Calculations with PBE+D4 in CP2K 2026.2 give the band gap and ionisation energy of 6 films with (11-20) faces that contain sulfur, collected in the table.

| crystal | crystal structure | film | band gap (eV) | ionisation energy (eV) |
|---|---|---|---|---|
| Li4SeS(11-20) | R-3m | 8.3 Å | 3.244 | 5.3 |
| Cd2HgSeS2(11-20) | P3m1 | 4.2 Å | 1.801 | 5.7 |
| Li2In2TeS3(11-20) | – | 8 Å, Te at the surface | 1.756 | 5.8 |
| Li2In2S3O(11-20) | – | 8 Å, O at the surface | 2.281 | 5.8 |
| Li2In2SeS3(11-20) | – | 8 Å, Se at the surface | 2.204 | 6.3 |
| LiInS2(11-20) | – | 8 Å, S at the surface | 2.404 | 6.5 |

No consistent trend connects the ionisation energy with the band gap here. With 3.244 eV, Li4SeS(11-20) shows the largest band gap. Li2In2TeS3(11-20) shows the smallest, with 1.756 eV.